I have now computed density, formation energy and volume per atom for 19 crystals that contain cadmium with r2SCAN, running VASP, and the results are collected in the following table. Mean atomic masses follow from the formulas alone. They are not output of the calculations.

```
crystal	structure	density (g/cm³)	formation energy (eV/atom)	mean atomic mass (u)	volume per atom (Å³)
CdSiPb	P6_3/mmc	8.1	0.47	116	23.683
CdSn2Pb3Se6	Cmmm	7.2	-0.57	120	27.786
Cd3SnTe4	I4/mmm	6.9	-0.37	121	28.978
Cd2HgTe3	Cmc2_1	6.3	-0.43	135	35.390
MgCdO2	P4/nmm	6.1	-2.05	42	11.488
KCdBi	P4/nmm	5.9	-0.43	120	33.962
Mg2ZnCd3Se6	P2/m	5.8	-0.87	77	22.170
ScInCdO4	R3m	5.8	-2.33	48	13.852
Cd5Te4Se	I-4	5.6	-0.60	115	33.888
CdAg2SnSe4	Ama2	5.6	-0.32	95	28.323
ZnBeCd3Te4Se	C222	5.6	-0.55	100	29.869
Cd6Te4SeS	Cm	5.5	-0.61	108	32.380
CdCuSnO3	Pmm2	5.4	-0.96	57	17.695
Mg3ZnCd4O8	P1	5.3	-1.87	45	13.915
MnCdTe2	Cm	5.2	-0.58	106	33.431
Mg2CdO3	R3	4.4	-2.31	35	13.255
CaMg2CdO4	Cm	3.8	-2.44	33	14.361
NaCdP	P6_3mc	3.6	-0.37	55	25.341
Mg7CdO8	P3m1	3.5	-2.68	26	12.314
```

As far as I can see, the volume per atom tends to follow the mean atomic mass: where the mean atomic mass is higher, the volume per atom is usually larger too. The trend fails for CdSn2Pb3Se6 and MnCdTe2. CdSn2Pb3Se6 leads in mean atomic mass, 120 u to 106 u, and yet its volume per atom of 27.786 Å³ is smaller than the 33.431 Å³ of MnCdTe2. Although CdSiPb (116 u) and Cd5Te4Se (115 u) are nearly equal in mean atomic mass, they differ clearly in volume per atom, with 23.683 Å³ and 33.888 Å³ respectively. Averaged over the 7 crystals that contain oxygen, the volume per atom is 13.840 Å³. For the rest it is 29.600 Å³. Cd2HgTe3 comes out with the largest volume per atom in the table, 35.390 Å³, while the smallest volume per atom, 11.488 Å³, belongs to MgCdO2.